For 10 point defects in crystals that contain aluminium, we calculated the change in volume per atom, maximum gap near the Fermi level and distance to the site's neighbours with PBE+D3, using CP2K 2026.2, and gathered the results in the table.

```
crystal	crystal structure	defect	change in volume (%)	max. gap near the Fermi level (eV)	mean distance to neighbours (Å)
GaAlAs2	Cm	25% Se, −0.8% biaxial strain in the (100) plane	2.6	0.226	2.5432
AlGa3Sb2As2	P-4m2	16.7% Zn	-0.9	0.230	2.4917
Al7As6P	Imm2	Ge-doped, cell of 28 atoms	0.8	0.905	2.5155
Al2GaAs3	I-4m2	16.7% S	-0.6	0.938	2.4619
Al4As3P	Pmm2	Sn-doped, cell of 32 atoms	1.9	0.944	2.6179
Al4AsP3	Amm2	6.25% Pb	2.4	1.017	2.6983
Al2Se2BrCl	Pmm2	S-doped, −1.2% biaxial strain in the (001) plane, cell of 24 atoms	0.0	1.065	2.2264
NaAlAsI	Fmmm	12.5% Se, +1% biaxial strain in the (010) plane	-1.1	1.129	2.4851
GaAlN2	P3m1	11.1% Ge	1.1	2.335	1.9448
AlGa3O6	R3	8.33% Sn	3.3	2.526	2.1411
```

No crystal in the table exceeds the change in volume per atom of AlGa3O6 with 8.33% Sn, at 3.3 %, and none falls below that of NaAlAsI with 12.5% Se, at -1.1 %. Knowing the distance to the site's neighbours of a crystal here tells you little about its change in volume per atom. Take GaAlAs2 with 25% Se and Ge-doped Al7As6P. Their distances to the site's neighbours are almost equal, at 2.5432 Å and 2.5155 Å, while their changes in volume per atom, at 2.6 % and 0.8 %, are clearly different.